**Table of minimum direct gap and Debye temperature for crystals of space group Fm-3m that contain fluorine**

For 6 crystals of space group Fm-3m that contain fluorine, the minimum direct gap and Debye temperature were calculated with PBE using SIESTA 5.4.2, and the results are given in the following table.

| crystal | minimum direct gap (eV) | elastic Debye temperature (K) |
|---|---|---|
| Na2LiAlF6 | 6.572 | 519.3 |
| NaPF6 | 6.821 | 331.1 |
| Cs2NaGaF6 | 5.669 | 264.0 |
| NaAsF6 | 4.376 | 223.2 |
| NaSbF6 | 4.258 | 217.6 |
| Cs2GaTlF6 | 5.147 | 206.0 |

The largest minimum direct gap in the table was that of NaPF6 (6.821 eV), and the smallest was that of NaSbF6 (4.258 eV). The Debye temperature and the minimum direct gap generally rose together: a higher Debye temperature mostly went with a larger minimum direct gap.

One exception was Na2LiAlF6, whose Debye temperature of 519.3 K was higher than the 331.1 K of NaPF6, while its minimum direct gap, 6.572 eV, was smaller than that of NaPF6, 6.821 eV. Along the series NaPF6 6.821 eV, NaAsF6 4.376 eV, NaSbF6 4.258 eV, where one element was exchanged for its heavier neighbour in the group, the minimum direct gap fell throughout.